## Computed formation energy, mean nearest-neighbour distance and density of states near the Fermi level for crystals that contain copper

The table below lists the formation energy, mean nearest-neighbour distance and density of states near the Fermi level of 7 crystals that contain copper, as calculated with r2SCAN+rVV10 in VASP 6.6.1.

\begin{tabular}{lrrrr}
\hline
crystal & structure & formation energy (eV/atom) & mean nearest-neighbour distance (Å) & DOS within 0.2 eV of the Fermi level (states/eV per atom) \\
\hline
ZrNi4Cu & F-43m & -0.35 & 2.4724 & 0.6 \\
AlCuAu2 & I-4m2 & -0.25 & 2.6923 & 0.2 \\
ScCu2 & I4/mmm & -0.25 & 2.6511 & 0.4 \\
CuSe & P4/nmm & -0.13 & 2.4124 & 0.7 \\
CuAu & P4/mmm & -0.06 & 2.6853 & 0.3 \\
TiCu4Ag & F-43m & -0.04 & 2.5394 & 0.6 \\
InCu3 & Cu3Au type & 0.02 & 2.6853 & 0.3 \\
\hline
\end{tabular}

A higher density of states near the Fermi level is, for the most part, accompanied by a smaller mean nearest-neighbour distance. Among all entries, the density of states near the Fermi level is highest for CuSe, with 0.7 states/eV per atom, and lowest for AlCuAu2, with 0.2 states/eV per atom.